**Table of band gaps for crystals that contain oxygen**

For this part of the report, 14 crystals that contain oxygen were calculated with BLYP in Quantum ESPRESSO 7.5, and their band gaps are given in the table. All crystals had first been relaxed with PBEsol, and these structures were then used for the calculations. The mean atomic mass in the table was not a result of the calculations but followed directly from the formula of each crystal.

\begin{tabular}{lrrr}
\hline
crystal & structure & band gap (eV) & mean atomic mass (u) \\
\hline
Mg4OF6 & P4\_2/nmc & 5.5 & 20.66 \\
TiSi2GeN4O2 & P1 & 2.7 & 26.47 \\
Li2CdSiO4 & C2/m & 2.5 & 27.30 \\
Li4WO4 & I4/m & 0.0 & 30.62 \\
HfSi2O6 & C222 & 5.0 & 36.74 \\
Nb2VMoO8 & Pm & 0.0 & 38.39 \\
K2TeO3 & P-3 & 3.5 & 42.30 \\
BaFeO3 & cubic perovskite & 0.0 & 48.23 \\
HfNb3O8 & C222 & 0.0 & 48.77 \\
KLiTa2O6 & R32 & 2.7 & 50.39 \\
YCdBrO2 & P2\_1/m & 2.4 & 62.64 \\
ZrTi2Pb3O9 & Pmm2 & 2.2 & 63.50 \\
Ta2Pb3O8 & C2 & 3.1 & 85.50 \\
CdBiBrO2 & P2\_1/m & 2.7 & 86.66 \\
\hline
\end{tabular}

Sorting the crystals by mean atomic mass did not bring them into any recognisable order of band gap.